For 9 films with (110) faces, the table reports the density of states near the Fermi level and work function, computed at the LDA level in SIESTA 5.4.2. The crystal structures were relaxed beforehand with PBEsol.

```
crystal	crystal structure	film	DOS within 0.2 eV of the Fermi level (states/eV per atom)	work function (eV)
HfTiN2(110)	P4/mmm	6.6 Å	0.40	2.7
Ni3Sn2Bi2(110)	C2/m	7.7 Å	0.50	4.4
Mo6C5(110)	C2/m	4.4 Å	0.81	4.0
FeNiB(110)	Fmmm	5.3 Å	0.82	4.6
Fe2NiPt(110)	Pmmm	6.3 Å	0.88	5.2
FeRh(110)	–	10 Å, Fe at the surface	0.97	5.0
TiFe2Sn(110)	Heusler	6.3 Å	1.10	4.4
Al2CoRu(110)	P4/mmm	4.1 Å	1.42	4.7
Ni3Pd(110)	Pmmm	6.2 Å	1.91	5.4
```

The density of states near the Fermi level ranges from 0.40 states/eV per atom for HfTiN2(110) to 1.91 states/eV per atom for Ni3Pd(110). Crystals with a higher density of states near the Fermi level tend to have a larger work function as well, although the relation is not strict. TiFe2Sn(110) and Fe2NiPt(110) run against the tendency: with a density of states near the Fermi level of 1.10 states/eV per atom against 0.88 states/eV per atom, TiFe2Sn(110) has the higher density of states near the Fermi level, whereas its work function, 4.4 eV against 5.2 eV, is smaller.